For 14 crystals of four elements, maximum atomic spin moment and formation energy were calculated with PBEsol, using GPAW. The results are collected below. The mean atomic masses were not computed but derived from the formulas.

| crystal | structure | mean atomic mass (u) | max. spin moment of an atom (μB) | formation energy (eV/atom) |
|---|---|---|---|---|
| TiV2WO8 | Pm | 38 | 1.44 | -2.4688 |
| Sr2NiWO6 | Fm-3m | 51 | 1.61 | -2.3692 |
| Sr2VBiO6 | P4/mmm | 53 | 0.81 | -2.1871 |
| NbMn2NiO6 | R3 | 36 | 4.02 | -1.7025 |
| VRuBi2O6 | P4/mmm | 67 | 0.98 | -1.2372 |
| FeTeO4F | C2/c | 38 | 4.01 | -1.0916 |
| NaLiV2Se4 | P2/m | 56 | 1.86 | -0.8633 |
| NaLiMn4S8 | F-43m | 36 | 2.45 | -0.6973 |
| MnZnCdSe3 | Imm2 | 78 | 4.15 | -0.4610 |
| CoCu2SnS4 | Fmm2 | 54 | 1.79 | -0.3477 |
| Fe3Ni7PdPt | Pmmm | 73 | 2.90 | -0.0651 |
| MnFeNiPt | P4/mmm | 91 | 3.07 | -0.0471 |
| Co3Pt2Si3Ge2 | P3m1 | 80 | 1.11 | 0.0093 |
| MnInCdCu | P4mm | 86 | 3.16 | 0.1670 |

MnInCdCu has the highest formation energy in the table (0.1670 eV/atom), and TiV2WO8 has the lowest formation energy (-2.4688 eV/atom). A higher formation energy tends to come with a higher mean atomic mass. NaLiMn4S8 and Sr2VBiO6 go against this. NaLiMn4S8 has the higher formation energy (-0.6973 eV/atom against -2.1871 eV/atom), yet its mean atomic mass, 36 u, is lower than that of Sr2VBiO6, 53 u. Crystals that contain oxygen, 6 in number, average -1.8427 eV/atom in formation energy, compared with -0.2882 eV/atom for the rest.